Electron affinity, ionisation energy and band gap of sheets that contain sulfur

The following table collects calculated values of the electron affinity, ionisation energy and band gap for 14 sheets that contain sulfur. Each value was obtained with PBE0@PBE, as implemented in GPAW. Each crystal structure had first been relaxed using PBE+D3(BJ).

| crystal | form | electron affinity (eV) | ionisation energy (eV) | band gap (eV) |
|---|---|---|---|---|
| PtSnSe2S2 | single layer | 4.261 | 6.940 | 2.7 |
| P2S3 | single layer | 2.665 | 6.613 | 3.9 |
| GeSnS4 | 3 layers | 5.075 | 7.380 | 2.3 |
| WS2 | 3 layers | 3.415 | 5.706 | 2.3 |
| MoTeS | 2 layers | 3.407 | 5.479 | 2.1 |
| Bi2Te2S | 2 layers | 4.190 | 5.532 | 1.3 |
| WMoS4 | 4 layers | 3.612 | 5.760 | 2.1 |
| HfSeS | turned 180°, S over S | 4.400 | 6.532 | 2.1 |
| GaS | 4 layers | 3.418 | 6.504 | 3.1 |
| Bi4Te2Se3S | single layer | 4.322 | 6.182 | 1.9 |
| In3Se2S | single layer | 3.838 | 6.913 | 3.1 |
| SnSeS | single layer | 4.672 | 7.010 | 2.3 |
| SbAsTe2S | single layer | 3.588 | 5.326 | 1.7 |
| ZrHf3S8 | 2 layers | 4.551 | 7.238 | 2.7 |

The table shows a tendency for the ionisation energy to grow as the electron affinity grows. The tendency does not hold for Bi2Te2S and P2S3. Of the two, Bi2Te2S has the larger electron affinity, at 4.190 eV compared with 2.665 eV. Its ionisation energy, however, is lower: 5.532 eV compared with 6.613 eV.